Crystals of space group P4mm: mean nearest-neighbour distance, density and minimum direct gap

We look at 12 crystals of space group P4mm. The table gives their mean nearest-neighbour distance, density and minimum direct gap. The values were calculated in VASP with PBEsol.

| crystal | mean nearest-neighbour distance (Å) | density (g/cm³) | minimum direct gap (eV) |
|---|---|---|---|
| HfTiRu2O8 | 2.09 | 8.131 | 0.849 |
| SrTaNO2 | 2.10 | 7.859 | 0.926 |
| NaPb2BiO6 | 2.14 | 7.767 | 0.680 |
| LaYCu2Te2O2 | 2.45 | 7.076 | 1.261 |
| ZrPbS2F2 | 2.46 | 6.612 | 1.836 |
| SrZrO3 | 2.16 | 5.306 | 3.618 |
| Na2Cu2TeSe | 2.72 | 5.180 | 0.183 |
| Ta3NbO10 | 1.91 | 5.007 | 1.254 |
| CsInBrCl | 3.39 | 4.755 | 2.747 |
| Na2Zn2SiSe | 2.67 | 3.853 | 0.380 |
| K2Mg2SbP | 2.98 | 2.775 | 1.168 |
| Cs2KLiCl4 | 2.83 | 2.726 | 4.061 |

Crystals with a larger mean nearest-neighbour distance mostly have a lower density. Not every pair follows the trend. Take LaYCu2Te2O2 and Ta3NbO10, with a mean nearest-neighbour distance of 2.45 Å and 1.91 Å. The density values are 7.076 g/cm³ and 5.007 g/cm³. So the density of LaYCu2Te2O2 is higher, against the trend.